# Crystals of space group P6_3/mmc: mean nearest-neighbour distance and maximum zone-centre phonon frequency without LO shift

We calculated the mean nearest-neighbour distance and maximum zone-centre phonon frequency without LO shift of 9 crystals of space group P6_3/mmc with vdW-DF-cx, using SIESTA 5.4.2. The results are collected in the table.

```
crystal,mean nearest-neighbour distance (Å),"max. phonon at Γ, no LO shift (cm⁻¹)"
Na2MgCd,3.064,213.8
Na2MgHg,2.966,239.7
InTe,2.833,209.2
CaAuAs,2.787,227.3
TaSn,2.741,231.7
InSe,2.678,228.4
InS,2.554,294.0
MoS2,2.411,466.8
HfW3C2,2.283,686.7
```

The maximum zone-centre phonon frequency without LO shift ranged from 209.2 cm⁻¹ for InTe to 686.7 cm⁻¹ for HfW3C2. There was a general trend in the table for the mean nearest-neighbour distance to be smaller when the maximum zone-centre phonon frequency without LO shift was higher. Comparing Na2MgHg with CaAuAs gave an exception. Na2MgHg had a higher maximum zone-centre phonon frequency without LO shift, 239.7 cm⁻¹ against 227.3 cm⁻¹, and still a mean nearest-neighbour distance that was larger, 2.966 Å against 2.787 Å. In the series InS 294.0 cm⁻¹, InSe 228.4 cm⁻¹, InTe 209.2 cm⁻¹, where one element moved down its group, the maximum zone-centre phonon frequency without LO shift decreased at every step.